### Formation energy and density of states near the Fermi level of crystals of four elements

This table gives formation energy and density of states near the Fermi level for 9 crystals of four elements. The values are not measured. They were calculated with PBEsol, using GPAW. The mean atomic mass follows from the chemical formula alone, so it is not a calculated result.

```json
[
  {"crystal": "MnCoPd3Pt3 (P-4m2)", "mean atomic mass (u)": 127.30, "formation energy (eV/atom)": -0.11, "DOS within 0.2 eV of the Fermi level (states/eV per atom)": 1.2},
  {"crystal": "Al4NiPt2Ru (Cmmm)", "mean atomic mass (u)": 82.23, "formation energy (eV/atom)": -0.82, "DOS within 0.2 eV of the Fermi level (states/eV per atom)": 0.3},
  {"crystal": "HfTiSiGe (Pmm2)", "mean atomic mass (u)": 81.77, "formation energy (eV/atom)": -0.52, "DOS within 0.2 eV of the Fermi level (states/eV per atom)": 0.5},
  {"crystal": "LiCu4Sb2P (P4/mmm)", "mean atomic mass (u)": 66.95, "formation energy (eV/atom)": 0.00, "DOS within 0.2 eV of the Fermi level (states/eV per atom)": 0.4},
  {"crystal": "CaZn2SbP (Pmmm)", "mean atomic mass (u)": 64.71, "formation energy (eV/atom)": -0.38, "DOS within 0.2 eV of the Fermi level (states/eV per atom)": 0.2},
  {"crystal": "KVTeO (Pmm2)", "mean atomic mass (u)": 58.41, "formation energy (eV/atom)": -1.08, "DOS within 0.2 eV of the Fermi level (states/eV per atom)": 0.3},
  {"crystal": "CoCuSiGe (Pm)", "mean atomic mass (u)": 55.80, "formation energy (eV/atom)": -0.22, "DOS within 0.2 eV of the Fermi level (states/eV per atom)": 0.3},
  {"crystal": "Ti2FeSeO3 (Cm)", "mean atomic mass (u)": 39.79, "formation energy (eV/atom)": -1.95, "DOS within 0.2 eV of the Fermi level (states/eV per atom)": 0.3},
  {"crystal": "MgAlHC (P4/mmm)", "mean atomic mass (u)": 16.08, "formation energy (eV/atom)": 0.11, "DOS within 0.2 eV of the Fermi level (states/eV per atom)": 0.1}
]
```

The highest density of states near the Fermi level in the table belongs to MnCoPd3Pt3 (1.2 states/eV per atom), and the lowest to MgAlHC (0.1 states/eV per atom). In general, the density of states near the Fermi level is higher where the mean atomic mass is higher, although there are exceptions. CaZn2SbP and Ti2FeSeO3 do not follow this tendency. CaZn2SbP has the higher mean atomic mass (64.71 u against 39.79 u), but its density of states near the Fermi level is lower (0.2 states/eV per atom against 0.3 states/eV per atom). The tendency also fails for Al4NiPt2Ru and LiCu4Sb2P. Al4NiPt2Ru has the higher mean atomic mass of the two (82.23 u and 66.95 u), yet the density of states near the Fermi level of Al4NiPt2Ru, 0.3 states/eV per atom, is lower than the 0.4 states/eV per atom of LiCu4Sb2P.